Computed formation energy and band gap of crystals of two elements

This table holds calculated formation energy and band gap for 11 crystals of two elements. The calculations used PBE and were run in the unnamed code. The mean atomic mass is fixed by the formula of each crystal, so it is not an output of the calculations.

| crystal | structure | formation energy (eV/atom) | mean atomic mass (u) | band gap (eV) |
|---|---|---|---|---|
| LiF | zinc blende | −2.94 | 13 | 7.7 |
| KF | CsCl type | −2.61 | 29 | 6.3 |
| NaCl | zinc blende | −1.78 | 29 | 4.8 |
| CaO | CsCl type | −2.46 | 28 | 2.8 |
| CsH | rock salt | −0.16 | 67 | 2.3 |
| BaO | zinc blende | −2.48 | 77 | 2.3 |
| AlH3 | R-3c | 0.00 | 8 | 2.1 |
| PbSe | Cmcm | −0.52 | 143 | 1.1 |
| SrTe | CsCl type | −1.51 | 108 | 0.9 |
| LiH | CsCl type | −0.18 | 4 | 0.7 |
| NiSi2 | fluorite | −0.35 | 38 | 0.0 |

Of the crystals in the table, AlH3 has the highest formation energy, at 0.00 eV/atom, and LiF has the lowest formation energy, at −2.94 eV/atom. The formation energy and the band gap tend to move in opposite directions in this set. Against this trend, CsH has a band gap of 2.3 eV, which is larger than the 0.9 eV of SrTe, although its formation energy of −0.16 eV/atom is higher than the −1.51 eV/atom of SrTe. For the crystals that contain hydrogen, 3 in all, the mean formation energy comes to −0.11 eV/atom, against −1.83 eV/atom for the remaining ones.

Measured band gaps are usually larger than those calculated with PBE.